# Calculated lattice parameter c and volume per atom for crystals of space group R-3m that contain carbon

The table gives lattice parameter c and volume per atom for 10 crystals of space group R-3m that contain carbon, calculated with optB88-vdW in CP2K 2026.2.

```
crystal,c (Å),volume per atom (Å³)
Hf2SiC,19.80,15.645
La2CF,18.96,19.919
Y2CF,17.51,16.209
ZrHfC2,16.22,12.842
SiC,16.00,11.086
ZrMoC2,15.70,11.560
TaNbC2,15.52,11.212
TiTaC2,15.21,10.654
CaCN2,14.87,14.601
VMoC2,14.85,9.752
```

Where the volume per atom is larger, the lattice parameter c is mostly larger too. The tendency fails for CaCN2 and SiC: volume per atom 14.601 Å³ against 11.086 Å³, lattice parameter c 14.87 Å against 16.00 Å. The crystal with the larger volume per atom, CaCN2, has the smaller lattice parameter c.